We calculated the band gap, mean nearest-neighbour distance and density of 11 crystals of space group P4/mmm that contain oxygen. The method was LDA. The calculations ran in the unnamed plane-wave code. The column with the mean atomic mass needs no calculation. The formula determines it.

| crystal | mean atomic mass (u) | band gap (eV) | mean nearest-neighbour distance (Å) | density (g/cm³) |
|---|---|---|---|---|
| Mg14FeCuO16 | 22.36 | 0.00 | 2.059 | 4.113 |
| Li2TaNbO6 | 38.37 | 1.64 | 2.104 | 5.368 |
| Sr3MgFe2O6 | 41.24 | 0.00 | 2.072 | 5.479 |
| Na2TaNbO6 | 41.58 | 1.71 | 2.117 | 5.755 |
| BaSrTi2O6 | 41.67 | 1.83 | 2.097 | 5.856 |
| K2TaNbO6 | 44.80 | 1.61 | 2.139 | 6.024 |
| Rb2TaNbO6 | 54.08 | 1.55 | 2.160 | 7.059 |
| Sr2RuPbO6 | 57.95 | 0.00 | 2.142 | 7.262 |
| Ba2HfTiO6 | 59.70 | 1.88 | 2.147 | 7.554 |
| Cs2TaNbO6 | 63.57 | 1.31 | 2.198 | 7.864 |
| InAuO2 | 85.95 | 0.00 | 2.195 | 10.293 |

The series Li2TaNbO6 1.64 eV, Na2TaNbO6 1.71 eV, K2TaNbO6 1.61 eV, Rb2TaNbO6 1.55 eV, Cs2TaNbO6 1.31 eV replaces one element by the next one down the group. The band gap shows no steady trend. Sort the crystals by mean atomic mass. The band gap then follows no clear trend. Sr3MgFe2O6 (41.24 u) and Na2TaNbO6 (41.58 u) are close in mean atomic mass. In band gap they are far apart, at 0.00 eV and 1.71 eV. The mean band gap is 1.56 eV for the 5 crystals that contain niobium. It is 0.62 eV for the others. Expect LDA to give slightly small volumes. The densities then turn out slightly too high. These calculations do not settle whether each crystal can be made. Several may exist only on paper.